# Minimum direct gap, maximum zone-centre phonon frequency without LO shift and mean nearest-neighbour distance in a set of crystals of space group P-3m1 that contain germanium

This table covers minimum direct gap, maximum zone-centre phonon frequency without LO shift and mean nearest-neighbour distance for 6 crystals of space group P-3m1 that contain germanium. The numbers come from calculations. They were run in the unnamed code with r2SCAN.

| crystal | minimum direct gap (eV) | max. phonon at Γ, no LO shift (cm⁻¹) | mean nearest-neighbour distance (Å) |
|---|---|---|---|
| SiGe3 | 0.57 | 474.21 | 2.408 |
| Ge3TeS2 | 0.22 | 243.15 | 2.766 |
| BaSr2MgGe2O8 | 4.72 | 834.96 | 1.932 |
| Mg2GeO4 | 4.30 | 802.34 | 1.848 |
| SiGe2 | 1.04 | 405.50 | 2.402 |
| K2GeF6 | 7.29 | 611.49 | 2.032 |

Ge3TeS2 has the largest mean nearest-neighbour distance in the table, at 2.766 Å. Mg2GeO4 has the smallest, at 1.848 Å. The maximum zone-centre phonon frequency without LO shift and the mean nearest-neighbour distance tend to move in opposite directions. A higher maximum zone-centre phonon frequency without LO shift usually comes with a smaller mean nearest-neighbour distance. An exception is SiGe3 compared with SiGe2. Its maximum zone-centre phonon frequency without LO shift is higher: 474.21 cm⁻¹ versus 405.50 cm⁻¹. Its mean nearest-neighbour distance is larger: 2.408 Å versus 2.402 Å.